Using LAMMPS 22 Jul 2025 with rigid-ion Morse, I obtained the lattice parameter a and lattice parameter b of 15 crystals of space group C222, listed in the table below.

```
crystal      a (Å)  b (Å)
Ti3SiO8     5.1964   9.60
ZrSi2O6     5.1377  10.20
MgZn2O3     4.5557  13.66
TiGe2O6     5.4434   9.63
Zr2GeO6     6.3235  10.04
Zr2TiO6     6.3427  10.25
ZrGe2SnO8   5.4601   9.66
GeSn3O8     5.4961   9.85
MgZn5O6     4.5449  13.63
TiSn3O8     5.5460   9.95
Si4GeSnO12  5.1185   9.41
ZrGe2O6     5.4682  10.44
Ti2GeO6     5.6287   9.55
Ti3SnO8     5.3901   9.80
ZrSi4GeO12  5.1299   9.48
```

Zr2TiO6 has the largest lattice parameter a in the table, at 6.3427 Å, while the smallest lattice parameter a, 4.5449 Å, belongs to MgZn5O6. For these crystals, knowing the lattice parameter a says little about the lattice parameter b.